The table below lists the volume per atom and effective electron mass of 8 crystals that contain aluminium, all calculated with revTPSS in VASP.

| crystal | structure | volume per atom (Å³) | electron mass (mₑ) |
|---|---|---|---|
| GaAlSb2 | R3m | 29.1 | 0.046 |
| GaAlP2 | R3m | 20.4 | 0.336 |
| InAlN2 | P3m1 | 13.1 | 0.106 |
| ScAlN2 | P3m1 | 12.5 | 1.213 |
| Al5InN6 | Cm | 11.3 | 0.261 |
| AlN | zinc blende | 10.5 | 0.361 |
| Al2GaBN4 | I-42m | 9.4 | 0.388 |
| AlN | NiAs type | 8.5 | 0.432 |

Where the volume per atom is larger, the effective electron mass is usually smaller. For ScAlN2 and AlN (zinc blende) the rule breaks down. The volume per atom is 12.5 Å³ for ScAlN2 and 10.5 Å³ for AlN (zinc blende), while the effective electron mass is 1.213 mₑ for ScAlN2 and 0.361 mₑ for AlN (zinc blende), so the effective electron mass of ScAlN2 is larger. Of all the entries, GaAlSb2 has the largest volume per atom, at 29.1 Å³, and AlN (NiAs type) has the smallest, at 8.5 Å³.